## Computed density and mean nearest-neighbour distance for crystals of space group I-42m

Below are 11 crystals of space group I-42m. The density and mean nearest-neighbour distance in the table come from SevenNet-0 calculations run in SevenNet. The mean atomic mass follows from the formula alone and was not computed.

| crystal | density (g/cm³) | mean nearest-neighbour distance (Å) | mean atomic mass (u) |
|---|---|---|---|
| Si7Ge | 2.692 | 2.372 | 33.7 |
| MnCu2SnSe4 | 5.279 | 2.471 | 77.1 |
| CaAg2SiO4 | 5.225 | 1.925 | 43.5 |
| MgAg2SiTe4 | 5.030 | 2.663 | 97.3 |
| TiAl2PbO6 | 6.465 | 1.982 | 40.5 |
| K3NbO8 | 2.877 | 1.860 | 28.2 |
| Zr3HfSe8 | 6.309 | 2.750 | 90.3 |
| Tl2CdSnTe4 | 6.888 | 3.033 | 143.8 |
| Zr3HfS8 | 4.737 | 2.576 | 59.1 |
| Zn2InAgTe4 | 5.565 | 2.729 | 108.0 |
| ZrAl2PbO6 | 7.020 | 2.011 | 44.8 |

The extremes of the mean nearest-neighbour distance are Tl2CdSnTe4 at 3.033 Å and K3NbO8 at 1.860 Å. There is a tendency for the mean atomic mass to be higher where the mean nearest-neighbour distance is larger. Si7Ge has a larger mean nearest-neighbour distance than CaAg2SiO4 (2.372 Å vs. 1.925 Å), yet the mean atomic mass of Si7Ge is lower: 33.7 u vs. 43.5 u. Not all of these crystals are necessarily possible to make, and calculations like these cannot decide that. Some exist only on paper.